**A comparison of lattice parameter a and Debye temperature across crystals with the half-Heusler structure that contain silicon**

This section turns to 12 crystals with the half-Heusler structure that contain silicon, whose lattice parameter a and Debye temperature were computed with PET-OMat-S as implemented in UPET 0.3.1 and are listed in the table that follows.

\begin{tabular}{lrr}
\hline
crystal & a (Å) & elastic Debye temperature (K) \\
\hline
TiPdSi & 5.874 & 415.07 \\
PdPtSi & 5.731 & 234.53 \\
TaNiSi & 5.657 & 348.87 \\
TaIrSi & 5.952 & 312.74 \\
GaCuSi & 5.793 & 203.20 \\
CoNiSi & 5.359 & 255.17 \\
NiPdSi & 5.596 & 300.86 \\
HfCoSi & 5.782 & 329.08 \\
CoPdSi & 5.505 & 377.63 \\
TiPtSi & 5.896 & 367.51 \\
NiMoSi & 5.586 & 237.41 \\
NbNiSi & 5.674 & 401.56 \\
\hline
\end{tabular}

No clear relation between the Debye temperature and the lattice parameter a emerges from these results. Within this set, TiPdSi has the highest Debye temperature, at 415.07 K, whereas GaCuSi has the lowest Debye temperature, at 203.20 K.